The following table collects minimum direct gaps for 12 crystals that contain sodium. These are calculated values, obtained with RPBE using Quantum ESPRESSO. These calculations start from structures that had been relaxed with PBEsol, not with the method used for the values themselves. The mean atomic mass in the table is not a result of the calculations. It follows directly from the formula.

| crystal | mean atomic mass (u) | minimum direct gap (eV) |
|---|---|---|
| NaCaSb (P4/nmm) | 62 | 1.4 |
| NaMgSb (P4/nmm) | 56 | 1.2 |
| NaZnAs (P4/nmm) | 54 | 0.6 |
| NaZnHBr2 (Pmmm) | 50 | 2.6 |
| NaLiTa2O6 (R3) | 49 | 3.5 |
| NaMgAs (P4/nmm) | 41 | 1.2 |
| Na2LiTlF6 (Fm-3m) | 37 | 3.6 |
| Na2LiInF6 (Fm-3m) | 28 | 5.3 |
| NaBS2 (P2_1/c) | 24 | 2.1 |
| Na2LiScF6 (Fm-3m) | 21 | 6.6 |
| Na2LiAlF6 (Fm-3m) | 19 | 7.1 |
| NaNO3 (R-3c) | 17 | 3.3 |

The minimum direct gap ranges from 0.6 eV for NaZnAs to 7.1 eV for Na2LiAlF6. If we compare the mean atomic mass with the minimum direct gap, we see a general tendency for a higher mean atomic mass to come with a smaller minimum direct gap. We should not read too much into this tendency. For NaLiTa2O6 the mean atomic mass is 49 u and for NaBS2 it is 24 u, so NaLiTa2O6 has the higher mean atomic mass. Its minimum direct gap, however, is larger, at 3.5 eV against 2.1 eV.